Point defects in crystals that contain sodium: maximum atomic spin moment and maximum gap near the Fermi level

For 6 point defects in crystals that contain sodium we tabulate the maximum atomic spin moment and maximum gap near the Fermi level. These are computed results, obtained with LDA using SIESTA. Before these calculations, the structures were relaxed using PBE, which is not the method used for the values here.

```
crystal    crystal structure                                                                  defect  max. spin moment of an atom (μB)  max. gap near the Fermi level (eV)
NaCrSe2                 R-3m                                       Li interstitial, cell of 29 atoms                              3.33                               0.547
Na3SbSe3               P2_13                                            Sb vacancy, cell of 27 atoms                              0.28                               0.924
Cs2NaYF6               Fm-3m                                            Cs vacancy, cell of 29 atoms                              0.09                               6.665
NaYC2O6                   C2                                               B-doped, cell of 30 atoms                              0.42                               4.317
Na2TaNbO6                 C2                                                                16.7% Hg                              0.41                               1.991
K2NaCl3                P-3m1  Na vacancy, −1.2% biaxial strain in the (0001) plane, cell of 23 atoms                              0.15                               4.805
```

- The maximum gap near the Fermi level ranges from 0.547 eV for the Li interstitial in NaCrSe2 up to 6.665 eV for the Cs vacancy in Cs2NaYF6.
- As a general trend, a crystal with a larger maximum atomic spin moment tends to have a smaller maximum gap near the Fermi level.
- The trend does not hold for B-doped NaYC2O6 and the Sb vacancy in Na3SbSe3. Although the maximum atomic spin moment of B-doped NaYC2O6 is larger (0.42 μB against 0.28 μB), its maximum gap near the Fermi level of 4.317 eV is larger than the 0.924 eV of the Sb vacancy in Na3SbSe3.